The following table contains the volume per atom, formation energy, density and maximum zone-centre phonon frequency without LO shift of 11 crystals that contain lead. All values are calculated, using PBE in CP2K.

| crystal | volume per atom (Å³) | formation energy (eV/atom) | density (g/cm³) | max. phonon at Γ, no LO shift (cm⁻¹) |
|---|---|---|---|---|
| PbTiO3 (R3m) | 13.021 | -2.30 | 7.7 | 571.1 |
| Sr2SnPbO6 (P4/mmm) | 15.184 | -1.78 | 6.5 | 663.2 |
| Ba2SnPbO6 (Fm-3m) | 15.979 | -1.84 | 7.2 | 644.1 |
| Si2Ge2PbC (Imm2) | 22.059 | 0.43 | 5.3 | 896.4 |
| Li2SnPb (Heusler) | 22.338 | -0.28 | 6.3 | 249.7 |
| KAgPbN2 (P-4m2) | 23.341 | 0.83 | 5.4 | 260.1 |
| Si6SnPb (R3m) | 24.263 | 0.23 | 4.2 | 435.5 |
| GePb2C (P-4m2) | 25.910 | 1.03 | 8.0 | 409.5 |
| HgPdPb4 (I422) | 27.358 | -0.06 | 11.5 | 133.9 |
| HgPbTe2 (R-3m) | 32.262 | -0.19 | 8.5 | 98.5 |
| SiSn2Pb (P3m1) | 33.725 | 0.22 | 5.8 | 396.5 |

The volume per atom ranges from 13.021 Å³ for PbTiO3 to 33.725 Å³ for SiSn2Pb. In most cases, a crystal with a larger volume per atom has a lower maximum zone-centre phonon frequency without LO shift. The tendency does not hold for Si2Ge2PbC and PbTiO3. Although the volume per atom of Si2Ge2PbC is larger (22.059 Å³, compared with 13.021 Å³), its maximum zone-centre phonon frequency without LO shift of 896.4 cm⁻¹ is higher than the 571.1 cm⁻¹ of PbTiO3. Likewise, GePb2C does not follow the tendency when set beside Li2SnPb. Its volume per atom is larger (25.910 Å³ against 22.338 Å³ for Li2SnPb), and yet its maximum zone-centre phonon frequency without LO shift (409.5 cm⁻¹) is higher than that of Li2SnPb (249.7 cm⁻¹). Averaged over the 3 crystals that contain oxygen, the volume per atom is 14.728 Å³. For the others the average is 26.407 Å³. Although the volume per atom is almost identical for Si2Ge2PbC and Li2SnPb, at 22.059 Å³ and 22.338 Å³, their maximum zone-centre phonon frequency without LO shift differs markedly: 896.4 cm⁻¹ against 249.7 cm⁻¹.